Films with (110) faces and their calculated density of states near the Fermi level and work function

Calculations with VASP 6.6.1 at the PBEsol level yielded the density of states near the Fermi level and work function reported below for 7 films with (110) faces. All calculations were carried out on structures that had been relaxed beforehand using LDA.

| crystal | crystal structure | film | DOS within 0.2 eV of the Fermi level (states/eV per atom) | work function (eV) |
|---|---|---|---|---|
| MnIr(110) | P4/mmm | 3.7 Å | 1.464 | 5.1 |
| TiAlRu2(110) | – | 8 Å, Ti at the surface | 0.804 | 4.9 |
| Al2CoNi(110) | P4/mmm | 11.9 Å | 0.571 | 4.9 |
| AlGaRu2(110) | – | 8 Å, Ga at the surface | 0.929 | 4.7 |
| Al2Ru(110) | antifluorite | 10.2 Å | 0.450 | 4.5 |
| Al2CuAg(110) | P4mm | 6.0 Å | 0.383 | 4.4 |
| HfTiN2(110) | P4/mmm | 6.5 Å | 0.427 | 2.4 |

A higher density of states near the Fermi level is mostly found in crystals whose work function is also larger. This trend does not hold for every pair, however. Of Al2CoNi(110) and AlGaRu2(110), Al2CoNi(110) has the larger work function (4.9 eV against 4.7 eV), yet its density of states near the Fermi level (0.571 states/eV per atom) is lower than that of AlGaRu2(110) (0.929 states/eV per atom). Among the crystals in the table, MnIr(110) has the largest work function (5.1 eV), whereas HfTiN2(110) has the smallest (2.4 eV).